All 6 crystals of space group R3m that contain chlorine in the table were run with PBE+D3(BJ) in VASP, and the columns give band gap, bulk modulus and density.

| crystal | band gap (eV) | bulk modulus (GPa) | density (g/cm³) |
|---|---|---|---|
| NbSbN2Cl2 | 0.000 | 44.7 | 5.00 |
| CdHgPCl | 0.000 | 30.0 | 5.61 |
| Mg2AsCl | 0.000 | 30.0 | 2.59 |
| Zr2BrN2Cl | 1.602 | 52.9 | 5.05 |
| Hf2BrN2Cl | 2.000 | 55.9 | 7.90 |
| Mg2PCl | 0.291 | 34.7 | 1.96 |

Averaged over the 3 crystals that contain nitrogen, the band gap is 1.201 eV, compared with 0.097 eV for the rest. Crystals with a higher bulk modulus mostly have a larger band gap as well, though not in every case. Against the tendency, NbSbN2Cl2 and Mg2PCl stand the other way round in band gap: NbSbN2Cl2 has the higher bulk modulus (44.7 GPa vs. 34.7 GPa), but a band gap of 0.000 eV, which is smaller than 0.291 eV.

Measured band gaps are usually larger than those from PBE+D3(BJ).